The calculations used AM05 as implemented in SIESTA 5.4.2. They were carried out for 8 crystals that contain iron. The table gives the resulting volume per atom and maximum atomic spin moment.

| crystal | structure | volume per atom (Å³) | max. spin moment of an atom (μB) |
|---|---|---|---|
| LiFe2CuO6 | R32 | 8.83 | 1.9 |
| K2FeCuH6 | P4/mmm | 10.81 | 2.0 |
| FeNi2 | I4/mmm | 10.58 | 2.5 |
| FeNi2 | Cmmm | 10.62 | 2.6 |
| Sr2FeMoSe6 | Fm-3m | 23.98 | 3.1 |
| FeRuBi2O6 | C2/m | 12.14 | 3.2 |
| FeCl2 | rutile | 19.95 | 3.6 |
| K2FeCuCl6 | P4/mmm | 23.16 | 3.6 |

Sorted by volume per atom, the table starts with LiFe2CuO6 at 8.83 Å³. It ends with Sr2FeMoSe6 at 23.98 Å³. The table shows a tendency. A larger maximum atomic spin moment usually comes with a larger volume per atom. FeCl2 and Sr2FeMoSe6 go against this tendency. FeCl2 has the larger maximum atomic spin moment, 3.6 μB against 3.1 μB. Yet its volume per atom is smaller, 19.95 Å³ against 23.98 Å³.